For 17 crystals that contain lithium, the table gives the band gap and net spin moment per atom. These are calculated values, obtained with r2SCAN in the unnamed plane-wave code. We did not relax the structures with the same method: that step had already been done with PBE. We include the mean atomic mass for reference. It comes from the chemical formula, not from the calculations.

```
crystal,structure,mean atomic mass (u),band gap (eV),net moment per atom (μB)
Li2VO3,Cc,18.8,0.0,0.167
Li2CrO3,Cc,19.0,0.0,0.333
Li2TiCoO4,C2/m,23.1,0.7,0.375
Li2MgMn3O8,R-3m,23.6,2.1,0.643
Li4MnCo3O8,R-3m,24.2,0.0,0.870
Li2Mn3NiO8,R-3m,26.1,0.7,0.786
Li2Mn3CoO8,R-3m,26.1,0.0,0.572
Li2Mn3CuO8,R-3m,26.4,0.0,0.714
Na3LiFe4O8,P1,26.7,2.6,0.000
Li4Co3RuO8,R-3m,27.1,0.2,0.062
LiMnAsO4,Pnma,28.7,1.4,0.714
Li2Mn3CdO8,R-3m,29.9,1.7,0.643
Li2VCoP2,P-4m2,31.0,0.0,0.363
LiLaVO4,P4/nmm,37.3,0.0,0.143
Ba3LiRu2O9,P6_3/mmc,51.0,0.0,0.333
Na3LiFe4Se8,P1,58.2,1.1,0.000
LiErSe2,R-3m,83.0,0.7,0.750
```

In this table, the net spin moment per atom and the mean atomic mass show no clear relation to each other. The mean net spin moment per atom is 0.706 μB for the 7 crystals that contain manganese and 0.253 μB for all the others.